In the table, calculated values of the formation energies are given for 11 crystals of space group P-6m2. The calculations were performed with CP2K 2026.2 at the PBE level. Unlike the other quantities, the mean atomic mass follows from the composition alone and was not obtained from the calculations.

```
crystal     formation energy (eV/atom)  mean atomic mass (u)
Ti7Nb2                          0.0324                    58
Cd3Pb3B2C2                      1.1756                   100
PdIrRe6                        −0.1445                   177
Al5CuRu                        −0.1378                    43
ScTaInC                        −0.5099                    88
Zn2TeSe                        −0.2677                    84
LuYIr6B2C2                     −0.2684                   122
AgAu2Sn                         0.0023                   155
La4P2O3                        −2.3138                    74
GaInN2                          0.1122                    53
KTiAsCl2                       −1.2269                    47
```

For the crystals listed, the mean atomic mass does not follow the formation energy in any evident way. The formation energy ranges from −2.3138 eV/atom for La4P2O3 to 1.1756 eV/atom for Cd3Pb3B2C2.